Using PET-MAD-S 1.6+D3(BJ) in UPET, we calculate the density and bulk modulus for each of 18 crystals of space group Cm. The table shows the values.

<table>
<tr><th>crystal</th><th>density (g/cm³)</th><th>bulk modulus (GPa)</th></tr>
<tr><td>Nb2Br7Cl</td><td>4.546</td><td>16.51</td></tr>
<tr><td>As4P3Br3</td><td>4.038</td><td>19.88</td></tr>
<tr><td>BiSb3Te3S3</td><td>6.012</td><td>24.24</td></tr>
<tr><td>In4Te2SeS</td><td>5.453</td><td>27.88</td></tr>
<tr><td>BiSb3Te4Se2</td><td>6.568</td><td>28.19</td></tr>
<tr><td>In4TeSe2S</td><td>5.362</td><td>28.20</td></tr>
<tr><td>Bi4Sb2Te9</td><td>7.187</td><td>28.21</td></tr>
<tr><td>In6Te2SeS3</td><td>5.212</td><td>28.56</td></tr>
<tr><td>Bi2Sb4Te7Se2</td><td>6.726</td><td>29.15</td></tr>
<tr><td>Bi3SbTe3Se2S</td><td>7.095</td><td>31.75</td></tr>
<tr><td>In2BiSbTe6</td><td>6.859</td><td>32.00</td></tr>
<tr><td>Ca2Mg4Bi3Sb</td><td>5.274</td><td>37.16</td></tr>
<tr><td>TiMo3Se2S6</td><td>5.077</td><td>42.34</td></tr>
<tr><td>GaInSb2</td><td>5.661</td><td>46.12</td></tr>
<tr><td>Zn6Te5S</td><td>5.566</td><td>52.67</td></tr>
<tr><td>Al3As2P</td><td>3.326</td><td>73.25</td></tr>
<tr><td>Ga3In3Sb2N4</td><td>6.698</td><td>89.97</td></tr>
<tr><td>AlGa3P2N2</td><td>4.482</td><td>121.07</td></tr>
</table>

No clear tendency connects density and bulk modulus in the table. The mean density comes to 3.949 g/cm³ for the 3 crystals that contain phosphorus and to 5.953 g/cm³ for the others.

Of all entries, Bi4Sb2Te9 shows the highest density (7.187 g/cm³) and Al3As2P the lowest density (3.326 g/cm³). A close match in density (6.568 g/cm³ for BiSb3Te4Se2, 6.698 g/cm³ for Ga3In3Sb2N4) does not carry over to the bulk modulus, which is 28.19 GPa for BiSb3Te4Se2 and 89.97 GPa for Ga3In3Sb2N4. Whether all of these crystals can be made lies outside what such calculations show, and some are known only on paper.